## Calculated substitution energy and distance to the site's neighbours of antimony-doped crystals that contain silicon

For 15 antimony-doped crystals that contain silicon, the substitution energy and distance to the site's neighbours were calculated with PBEsol, using VASP, and the results are collected in the following table.

| crystal | crystal structure | defect | substitution energy (eV) | mean distance to neighbours (Å) |
|---|---|---|---|---|
| Mg8SiGe3 | Pm-3m | Sb-doped, cell of 24 atoms | 0.1 | 2.911 |
| Si3Ge2Sn | P3m1 | Sb-doped, cell of 24 atoms | 0.4 | 2.609 |
| Si2GeSn | P-4m2 | Sb-doped, +2% biaxial strain in the (001) plane, cell of 32 atoms | 0.6 | 2.616 |
| Si5GeSn2 | Cmm2 | Sb-doped, cell of 32 atoms | 0.6 | 2.707 |
| NiPt4Mo2Si5 | Pm | Sb-doped, cell of 24 atoms | 0.8 | 2.686 |
| YNi2Si2 | I4/mmm | Sb-doped, cell of 25 atoms | 0.9 | 2.510 |
| Si3Ge | P3m1 | Sb-doped, cell of 36 atoms | 1.0 | 2.611 |
| Si3GeSnC3 | P3m1 | Sb-doped, cell of 32 atoms | 1.1 | 2.700 |
| SiSnC | P3m1 | Sb-doped, cell of 24 atoms | 1.3 | 2.194 |
| Be2SiGeP4 | I-4 | Sb-doped, cell of 32 atoms | 1.4 | 2.432 |
| CoSi2 | fluorite | Sb-doped, cell of 24 atoms | 1.7 | 2.399 |
| CoNi3Si8 | Pmmm | Sb-doped, cell of 24 atoms | 2.0 | 2.450 |
| ZrCo2Si2 | I4/mmm | Sb-doped, cell of 25 atoms | 2.2 | 2.420 |
| SiGe5N8 | Pm | Sb-doped, cell of 28 atoms | 3.7 | 2.048 |
| Ni2SiO4 | spinel | Sb-doped, cell of 28 atoms | 4.9 | 1.997 |

As a rule, though with some exceptions, the crystals with a higher substitution energy are those with a smaller distance to the site's neighbours. Sb-doped Si3GeSnC3 departs from this trend. Its substitution energy is higher than that of Sb-doped Si3Ge2Sn (1.1 eV against 0.4 eV), yet its distance to the site's neighbours is larger (2.700 Å against 2.609 Å). Sb-doped Ni2SiO4 stands at the upper end of the range, with a substitution energy of 4.9 eV, and Sb-doped Mg8SiGe3 at the lower end, with 0.1 eV. The energies quoted refer to neutral defects and to exchange of atoms with the pure elements.